Listed below are 9 crystals of space group R-3m that contain carbon together with their density and lattice parameter a. These quantities were computed with optB86b-vdW, and the calculations were run in VASP 6.6.1. Of the quantities listed, the mean atomic mass alone is taken from the formula and not from the calculations.

\begin{tabular}{lrrr}
\hline
crystal & density (g/cm³) & a (Å) & mean atomic mass (u) \\
\hline
CdCN2 & 4.8 & 3.549 & 38.11 \\
GeC & 5.5 & 3.265 & 42.32 \\
ZrTiC2 & 5.9 & 3.201 & 40.78 \\
ZrVC2 & 6.4 & 3.135 & 41.55 \\
V2GaC & 6.4 & 2.922 & 45.90 \\
ZrNbC2 & 7.2 & 3.239 & 52.04 \\
Nb2GaC & 7.7 & 3.142 & 66.89 \\
ZrHfC2 & 9.6 & 3.298 & 73.43 \\
ZrTaC2 & 10.3 & 3.228 & 74.05 \\
\hline
\end{tabular}

The values given here reveal no systematic dependence of the density on the lattice parameter a. In the series ZrVC2 3.135 Å, ZrNbC2 3.239 Å, ZrTaC2 3.228 Å, a single element is replaced by the next one down its group of the periodic table, but the lattice parameter a neither rises nor falls consistently.